**Table of band gaps: crystals of space group C2/m**

Below are 10 crystals of space group C2/m. Their band gaps come from LDA calculations run in ABINIT 10.8.3. The crystal structures were relaxed beforehand with PBE, a different method from the one used for these values. The mean atomic mass is read off the formula, so it does not depend on the calculations.

| crystal | band gap (eV) | mean atomic mass (u) |
|---|---|---|
| NaIn | 0.00 | 69 |
| In2O3 | 0.63 | 56 |
| Sr2HfRuO6 | 0.00 | 55 |
| Sc3InN4 | 0.91 | 38 |
| Ga2O3 | 1.89 | 37 |
| K4LiInF8 | 3.89 | 31 |
| Li2CoRhO4 | 0.80 | 30 |
| Sc2O3 | 4.01 | 28 |
| TiO2 | 2.69 | 27 |
| K4LiAlF8 | 5.46 | 24 |

As a tendency, the crystals with the larger band gaps are those with the lower mean atomic masses, with some exceptions. Ga2O3 and Li2CoRhO4 go the other way. Although the band gap of Ga2O3 is larger (1.89 eV versus 0.80 eV), its mean atomic mass of 37 u is higher than the 30 u found for Li2CoRhO4. Split by whether they contain lithium, the crystals give mean band gaps of 3.38 eV (the 3 that do) and 1.45 eV (the rest).

As a rule, LDA underestimates band gaps relative to measured values. These calculations say nothing about whether each crystal can be made, and some of them exist only on paper.